# Table of elastic constant C44, volume per atom, shear modulus and transverse speed of sound for crystals of four elements

For 12 crystals of four elements, the elastic constant C44, volume per atom, shear modulus and transverse speed of sound were computed with LDA using CP2K, and the results are collected in the following table.

\begin{tabular}{lrrrrr}
\hline
crystal & structure & C44 (GPa) & volume per atom (Å³) & shear modulus (GPa) & transverse speed of sound (km/s) \\
\hline
ZrTiCo2Sb2 & P-4m2 & 69 & 17.00 & 84 & 3.202 \\
Zn2SiGeP4 & I-4 & 74 & 18.74 & 57 & 3.814 \\
Al4SbAsP2 & P-42m & 54 & 22.50 & 42 & 3.540 \\
Al3Ga3SbAs5 & P3m1 & 37 & 23.19 & 41 & 2.940 \\
Ga2InAs2P & I-4m2 & 50 & 23.02 & 40 & 2.773 \\
GaIn2Sb2P & I-4m2 & 37 & 28.68 & 29 & 2.290 \\
CdHgTeSe & P4/mmm & 21 & 24.47 & 28 & 1.786 \\
AlGaIn2Sb4 & R3m & 24 & 30.88 & 26 & 2.179 \\
Ga2InBi2P & I-4m2 & 28 & 28.38 & 22 & 1.803 \\
Ag2HgSiTe4 & I-42m & 23 & 30.18 & 16 & 1.540 \\
CdHg2Te2S & P3m1 & 12 & 30.59 & 14 & 1.399 \\
CaCdHg6S8 & P-42m & 18 & 25.27 & 13 & 1.395 \\
\hline
\end{tabular}

Of the crystals listed, ZrTiCo2Sb2 has the highest shear modulus, 84 GPa, and CaCdHg6S8 has the lowest shear modulus, 13 GPa. In general, the shear modulus is higher where the transverse speed of sound is higher. This does not hold for Zn2SiGeP4 compared with ZrTiCo2Sb2. With a higher transverse speed of sound, 3.814 km/s versus 3.202 km/s, Zn2SiGeP4 nonetheless has a lower shear modulus, 57 GPa versus 84 GPa. A mean shear modulus of 18 GPa is obtained for the 4 crystals that contain mercury, compared with 43 GPa for the others. With LDA, slightly smaller volumes than measured are typically obtained, which leads to slightly high densities.